# Calculated values of densities of states near the Fermi level for crystals of space group Pm-3

For 6 crystals of space group Pm-3, the table gives the densities of states near the Fermi level. The values come from calculations with PBEsol, carried out in ABINIT. The formula alone fixes the mean atomic mass listed in the table.

```json
[
  {"crystal": "Ta6SiGe", "mean atomic mass (u)": 148.3, "DOS within 0.2 eV of the Fermi level (states/eV per atom)": 1.0},
  {"crystal": "Nb6AlBi", "mean atomic mass (u)": 99.2, "DOS within 0.2 eV of the Fermi level (states/eV per atom)": 1.3},
  {"crystal": "Nb6AlSb", "mean atomic mass (u)": 88.3, "DOS within 0.2 eV of the Fermi level (states/eV per atom)": 1.3},
  {"crystal": "CoCuMo6", "mean atomic mass (u)": 87.3, "DOS within 0.2 eV of the Fermi level (states/eV per atom)": 1.2},
  {"crystal": "Nb6AlAs", "mean atomic mass (u)": 82.4, "DOS within 0.2 eV of the Fermi level (states/eV per atom)": 1.2},
  {"crystal": "Nb6AlP", "mean atomic mass (u)": 76.9, "DOS within 0.2 eV of the Fermi level (states/eV per atom)": 1.1}
]
```

No clear trend links the density of states near the Fermi level to the mean atomic mass here.